We calculated the minimum direct gap and mean nearest-neighbour distance of 13 crystals that contain zirconium with RPBE, using SIESTA 5.4.2. The table collects the results. The mean atomic mass is read off the formula. It is not an output of the calculations.

```
crystal,minimum direct gap (eV),mean atomic mass (u),mean nearest-neighbour distance (Å)
BaSrZrHfO6 (P2/m),3.466,59.1,2.257
Ba2SrZr3O9 (P-3m1),3.305,52.0,2.296
ZrHfO4 (P2_12_12),4.248,55.6,2.065
Zr2GeO6 (C2),4.547,39.0,1.871
LiLaZrHfO6 (I-4),3.653,51.2,2.183
Mg2ZrTiO6 (Amm2),3.256,28.4,1.946
BaSrZr2O6 (Amm2),3.494,50.3,2.255
Zr3Hf2O10 (R-3m),3.645,52.7,2.221
MgZrF6 (Fm-3m),6.563,28.7,2.042
ZrHfO4 (Cmmm),3.553,55.6,2.118
ZrSi2O6 (C2),5.427,27.0,1.682
ZrSi2O6 (C222),5.259,27.0,1.680
PbZrO3 (cubic perovskite),2.492,69.3,2.281
```

The mean nearest-neighbour distance ranges from 1.680 Å for ZrSi2O6 (C222) up to 2.296 Å for Ba2SrZr3O9. Crystals with a higher mean atomic mass mostly have a larger mean nearest-neighbour distance too. Compare ZrHfO4 (P2_12_12) and BaSrZr2O6. The mean atomic mass of ZrHfO4 (P2_12_12) is higher, 55.6 u against 50.3 u, but its mean nearest-neighbour distance is smaller: 2.065 Å against 2.255 Å.

Not all of these crystals are necessarily makeable, and the calculations do not show which are. Some exist only on paper.